A table of net spin moment per atom, volume per atom, formation energy and lattice parameter c for crystals of space group P-62m that contain oxygen

We calculated the net spin moment per atom, volume per atom, formation energy and lattice parameter c for 15 crystals of space group P-62m that contain oxygen and collected the results in the table below. The method was PBE+U, and the program was VASP 6.6.1.

```
crystal,net moment per atom (μB),volume per atom (Å³),formation energy (eV/atom),c (Å)
Rb3Nb3Co2O12,0.00,16.0,-2.381,3.971
K3Nb3Co2O12,0.00,15.8,-2.381,3.960
Rb3Ta3Co2O12,0.00,15.7,-2.565,3.948
Ba3Mn3Fe2O12,0.95,15.3,-1.987,3.963
Cs3V3C2O12,0.10,14.2,-2.104,3.668
Ba3V3C2O12,0.25,13.6,-2.597,3.847
Ba3V3B2O12,0.15,12.9,-2.893,3.777
Cs3V3B2O12,0.00,12.9,-2.282,3.856
Ba3Cr3B2O12,0.30,12.7,-2.643,3.789
Ba3Mn3B2O12,0.45,12.6,-2.519,3.862
Sr3V3B2O12,0.15,12.3,-2.894,3.713
Sr3Cr3B2O12,0.30,12.1,-2.644,3.714
K3V3B2O12,0.00,12.0,-2.410,3.736
Sr3Mn3B2O12,0.45,11.9,-2.524,3.772
Ca5Mn4O12,0.67,11.5,-2.586,3.100
```

The largest lattice parameter c in the table belonged to Rb3Nb3Co2O12, with 3.971 Å, and the smallest to Ca5Mn4O12, with 3.100 Å. The lattice parameter c and the volume per atom tended to move together. Crystals whose lattice parameter c was larger mostly had a volume per atom that was larger. The trend breaks for Ba3Mn3B2O12 and Cs3V3C2O12. Although the lattice parameter c of Ba3Mn3B2O12 is larger (3.862 Å, compared with 3.668 Å for Cs3V3C2O12), the volume per atom of Ba3Mn3B2O12 is smaller (12.6 Å³, compared with 14.2 Å³). The tendency did not hold for Sr3Mn3B2O12 and Sr3V3B2O12 either. Although Sr3Mn3B2O12 had a larger lattice parameter c (3.772 Å, compared with 3.713 Å for Sr3V3B2O12), its volume per atom (11.9 Å³) was smaller than that of Sr3V3B2O12 (12.3 Å³). Averaged over the 3 crystals that contain cobalt, the lattice parameter c was 3.960 Å. Averaged over the others, it was 3.733 Å. Whether all of these crystals can be made was not something these calculations revealed. Some of them are found only on paper.